### Computed degree of spin polarisation near the Fermi level, density of states near the Fermi level and maximum atomic spin moment of selected crystals that contain copper

Calculations with LDA in GPAW 26.7.0 supplied the degree of spin polarisation near the Fermi level, density of states near the Fermi level and maximum atomic spin moment shown below for 7 crystals that contain copper. All structures used here had first been relaxed with r2SCAN.

```
crystal       structure  degree of spin polarisation (%)  DOS within 0.2 eV of the Fermi level (states/eV per atom)  max. spin moment of an atom (μB)
ZrCuF6            Fm-3m                           100.00                                                      0.469                              0.75
CoCu3          P6_3/mmc                            71.18                                                      1.170                              1.29
CoCu          NiAs type                            64.48                                                      1.047                              1.51
CoCu2Sn         Heusler                            42.33                                                      0.842                              0.77
Al2Ni2Cu3Pt3         Pm                            26.11                                                      0.786                              0.33
NiCu2SnS4           I-4                            23.33                                                      0.727                              0.55
Al5CoNi3Cu         P4mm                             4.76                                                      0.421                              0.33
```

A higher density of states near the Fermi level generally goes with a larger maximum atomic spin moment in this table, with some exceptions. The tendency does not hold for Al2Ni2Cu3Pt3 and ZrCuF6. With a density of states near the Fermi level of 0.786 states/eV per atom, Al2Ni2Cu3Pt3 exceeds ZrCuF6 (0.469 states/eV per atom), while its maximum atomic spin moment of 0.33 μB is smaller than the 0.75 μB of ZrCuF6. Crystals that contain nickel, 3 in number, show a mean maximum atomic spin moment of 0.40 μB, compared with 1.08 μB for the rest.